## Calculated band gaps for crystals of space group C2/m

I calculated the band gaps of 12 crystals of space group C2/m with HSE06@PBE. The program used was GPAW. The results are collected in the table. The crystal structures had been relaxed with PBEsol before these calculations. The mean atomic mass is not a calculated result. It follows directly from the chemical formula.

```json
[
  {"crystal": "Pb5Te3Se2", "mean atomic mass (u)": 157.67, "band gap (eV)": 0.711},
  {"crystal": "Pb6Te3Se2S", "mean atomic mass (u)": 151.33, "band gap (eV)": 0.782},
  {"crystal": "Rb2TeSe4", "mean atomic mass (u)": 87.77, "band gap (eV)": 1.465},
  {"crystal": "GaInSe3", "mean atomic mass (u)": 84.29, "band gap (eV)": 1.661},
  {"crystal": "LaTaSn2O6", "mean atomic mass (u)": 65.33, "band gap (eV)": 2.416},
  {"crystal": "WSn2O5", "mean atomic mass (u)": 62.66, "band gap (eV)": 3.002},
  {"crystal": "LiZr2SbO6", "mean atomic mass (u)": 40.71, "band gap (eV)": 3.760},
  {"crystal": "SiGe3O8", "mean atomic mass (u)": 31.16, "band gap (eV)": 4.151},
  {"crystal": "LaMg2TaO6", "mean atomic mass (u)": 46.45, "band gap (eV)": 4.764},
  {"crystal": "Li5SbO5", "mean atomic mass (u)": 21.50, "band gap (eV)": 4.782},
  {"crystal": "NaN3", "mean atomic mass (u)": 16.25, "band gap (eV)": 5.184},
  {"crystal": "Lu2Si2O7", "mean atomic mass (u)": 47.10, "band gap (eV)": 6.667}
]
```

Crystals with a larger band gap tend to have a lower mean atomic mass. This is a general trend and not a strict rule. One exception can be seen when Lu2Si2O7 is compared with SiGe3O8. Lu2Si2O7 has the larger band gap, 6.667 eV against 4.151 eV. But its mean atomic mass is higher, 47.10 u against 31.16 u. These results do not prove that the crystals can be made. Some of the crystals exist only on paper.